The table below gives the elastic constant C11 and density for 9 crystals that contain aluminium. All values were obtained from PBEsol calculations carried out in VASP 6.6.1.

| crystal | structure | C11 (GPa) | density (g/cm³) |
|---|---|---|---|
| ZnAlInSe4 | I-4 | 57.09 | 5.0 |
| AlAgS2 | I-42d | 95.50 | 4.0 |
| AlO | I4/mmm | 176.76 | 2.8 |
| AlCuRu | half-Heusler | 177.02 | 7.2 |
| ThAl2 | P6/mmm | 192.47 | 6.9 |
| TiAlIr | I4mm | 316.37 | 10.1 |
| LuAlIn2O6 | R3 | 317.68 | 7.5 |
| Lu2ScAlO6 | R3 | 322.96 | 7.5 |
| Nb3AlRu2 | P4/mmm | 354.36 | 8.8 |

With a density of 10.1 g/cm³, TiAlIr stands at the upper end of the range, while AlO, at 2.8 g/cm³, marks the lower end. The density and the elastic constant C11 are positively correlated: where the density is higher, the elastic constant C11 is usually higher too. Comparing ZnAlInSe4 and AlO shows a deviation from this behaviour, since ZnAlInSe4 combines a higher density (5.0 g/cm³ against 2.8 g/cm³) with an elastic constant C11 that is lower (57.09 GPa against 176.76 GPa). Another deviation is found when TiAlIr is compared with Lu2ScAlO6. The higher density belongs to TiAlIr (10.1 g/cm³, compared with 7.5 g/cm³ for Lu2ScAlO6), but the elastic constant C11 of TiAlIr, 316.37 GPa, is lower than that of Lu2ScAlO6, 322.96 GPa.